The table lists the formation energy, density and volume per atom of 8 crystals of space group P4/mmm that contain oxygen, which we calculate with PBE in CP2K. The column for the mean atomic mass follows from each formula and needs no calculation. Whether each crystal can be made lies outside what these calculations show, and some exist only on paper.

\begin{tabular}{lrrrr}
\hline
crystal & formation energy (eV/atom) & density (g/cm³) & mean atomic mass (u) & volume per atom (Å³) \\
\hline
Bi4TeSO4 & -0.871 & 8.817 & 105.96 & 19.96 \\
WTeO2 & -1.392 & 7.180 & 85.86 & 19.86 \\
LiZr2PO6 & -1.911 & 3.793 & 31.64 & 13.85 \\
Ca2VGeO6 & -2.388 & 4.486 & 29.97 & 11.09 \\
Ba2ZrPbO6 & -2.466 & 6.937 & 66.91 & 16.02 \\
Sr3Nb2SnO9 & -2.552 & 5.664 & 47.42 & 13.90 \\
Lu2YScO6 & -2.557 & 6.548 & 57.98 & 14.70 \\
BaSrNb2O6 & -2.827 & 6.052 & 50.68 & 13.90 \\
\hline
\end{tabular}

The volume per atom and the mean atomic mass tend to move together: where the volume per atom is larger, the mean atomic mass is usually higher too. Among the crystals, Bi4TeSO4 reaches the largest volume per atom with 19.96 Å³, while Ca2VGeO6 shows the smallest volume per atom with 11.09 Å³.